Calculations with r2SCAN+rVV10 in VASP 6.6.1 give the maximum gap near the Fermi level and maximum atomic spin moment of the 7 point defects in crystals that contain sulfur listed in the table below.

| crystal | crystal structure | defect | max. gap near the Fermi level (eV) | max. spin moment of an atom (μB) |
|---|---|---|---|---|
| SnS2 | CdI2 type | Cr-doped, cell of 27 atoms | 1.158 | 2.950 |
| Sb2S3 | Pnma | Cu-doped, cell of 40 atoms | 1.031 | 0.506 |
| SnPS3 | Pc | 25% Al | 0.954 | 0.271 |
| HgPbS2 | R3m | Au-doped, cell of 28 atoms | 0.719 | 0.196 |
| Al4TeSe2S | P3m1 | Bi-doped, cell of 32 atoms | 0.657 | 0.288 |
| Ge4Se3S | Pm | B-doped, cell of 32 atoms | 0.463 | 0.325 |
| MoS2 | P6_3/mmc | Mo-on-S antisite, cell of 24 atoms | 0.220 | 2.032 |

One looks in vain here for a clear link between the maximum gap near the Fermi level and the maximum atomic spin moment. The maximum atomic spin moment spans a range from 0.196 μB for Au-doped HgPbS2 up to 2.950 μB for Cr-doped SnS2.